The following values of the density of states near the Fermi level and lattice parameter a refer to 13 crystals of the CdI2 type and were obtained from PBE calculations performed with CP2K 2026.2.

| crystal | DOS within 0.2 eV of the Fermi level (states/eV per atom) | a (Å) |
|---|---|---|
| Co2Rh | 1.2 | 2.62 |
| Li2F | 0.1 | 2.89 |
| LiAu2 | 0.3 | 2.87 |
| Al2Co | 0.6 | 2.77 |
| Ti2O | 0.4 | 2.98 |
| Al2Ni | 0.4 | 2.80 |
| IrTe2 | 0.7 | 4.00 |
| Nb2W | 0.9 | 4.60 |
| Pt2Rh | 1.9 | 2.78 |
| RhTe2 | 0.6 | 3.98 |
| Al2Cu | 0.2 | 2.87 |
| Ta2W | 1.0 | 4.59 |
| W2Mo | 0.5 | 4.48 |

- The lattice parameter a ranges from 2.62 Å for Co2Rh to 4.60 Å for Nb2W.
- For this set of crystals, knowing the density of states near the Fermi level gives little indication of the lattice parameter a.
- For the subset of 3 crystals that contain tungsten, the average lattice parameter a amounts to 4.56 Å, whereas the other crystals give an average of 3.06 Å.